The mean nearest-neighbour distance and surface energy of films with (11-20) faces

Here we collect 13 films with (11-20) faces and list their mean nearest-neighbour distance and surface energy. All values were calculated with MACE-MPA-0, using MACE.

```
crystal	crystal structure	film	mean nearest-neighbour distance (Å)	surface energy (J/m²)
Al2BiAs(11-20)	R3m	4.2 Å	2.531	0.394
MgCdSeS(11-20)	P3m1	6.3 Å	2.477	0.388
HfVN2(11-20)	P-6m2	5.9 Å	2.017	1.816
Al3NiPt(11-20)	P3m1	8.3 Å	2.472	1.395
HfB2(11-20)	P6/mmm	10.9 Å	1.994	2.997
GaP(11-20)	wurtzite	3.9 Å	2.310	0.637
Sc2In(11-20)	P6_3/mmc	5.0 Å	3.024	0.940
AlCu(11-20)	R-3m	6.9 Å	2.558	1.083
ZrTiN2(11-20)	R-3m	6.3 Å	2.076	2.392
NiRu(11-20)	R-3m	3.9 Å	2.457	2.430
CoNiSi4(11-20)	R-3m	7.6 Å	2.305	1.383
ZnTe(11-20)	wurtzite	4.4 Å	2.618	0.152
Ga4SbAsP2(11-20)	R3m	8.1 Å	2.406	0.496
```

A larger mean nearest-neighbour distance usually goes with a lower surface energy in this table. This is a tendency, and it has exceptions. The tendency does not hold everywhere. Take Sc2In(11-20) and MgCdSeS(11-20): Sc2In(11-20) has the larger mean nearest-neighbour distance, 3.024 Å against 2.477 Å, but its surface energy of 0.940 J/m² is higher than the 0.388 J/m² of MgCdSeS(11-20). Take MgCdSeS(11-20) and NiRu(11-20). Their mean nearest-neighbour distances are close, 2.477 Å and 2.457 Å, while their surface energies are clearly apart, 0.388 J/m² and 2.430 J/m². The highest surface energy in the table belongs to HfB2(11-20), at 2.997 J/m², and the lowest to ZnTe(11-20), at 0.152 J/m².